For 14 phosphorus-doped crystals, distance to the site's neighbours and substitution energy were computed with UPET 0.3.1 at the PET-OMat-S level and are collected below.

```
crystal     crystal structure                                                               defect  mean distance to neighbours (Å)  substitution energy (eV)
Si9Ge7                     Pm                                            P-doped, cell of 32 atoms                           2.3966                      0.12
SiGe5Sn2                  I-4                                            P-doped, cell of 32 atoms                           2.4514                      0.15
Si3GeC2                C222_1                                            P-doped, cell of 24 atoms                           2.2584                      0.19
Ge3Sn                  P6_3mc                                            P-doped, cell of 32 atoms                           2.5722                      0.32
GeSn                     P3m1                                            P-doped, cell of 24 atoms                           2.5978                      0.36
TiC                  P6_3/mmc                                            P-doped, cell of 32 atoms                           2.3038                      0.46
GeSnTeS                   R3m                                            P-doped, cell of 28 atoms                           2.4980                      0.53
Se                     P3_121  P-doped, −0.8% biaxial strain in the (0001) plane, cell of 27 atoms                           2.3310                      0.53
GeBi2Te2S2                  –                                     P-doped, sheet, cell of 28 atoms                           2.9689                      1.10
MoS2                        –                                     P-doped, sheet, cell of 36 atoms                           2.4568                      1.27
Ta3NbC3                   R3m                                            P-doped, cell of 28 atoms                           2.3841                      1.73
Zn3HgS4                    Pm     P-doped, +2% biaxial strain in the (010) plane, cell of 32 atoms                           2.3191                      1.78
TaS2                        –                                     P-doped, sheet, cell of 36 atoms                           2.4835                      1.91
ZrHf2S6                     –                                     P-doped, sheet, cell of 27 atoms                           2.5495                      2.56
```

- Substitution energies range from 0.12 eV for P-doped Si9Ge7 to 2.56 eV for P-doped ZrHf2S6.
- In this set, distance to the site's neighbours and substitution energy appear unrelated.
- P-doped Se and P-doped Zn3HgS4 have nearly equal distances to the site's neighbours (2.3310 Å and 2.3191 Å) but clearly different substitution energies (0.53 eV and 1.78 eV).

Only neutral defects are treated, and each energy refers to exchange of atoms with the pure elements.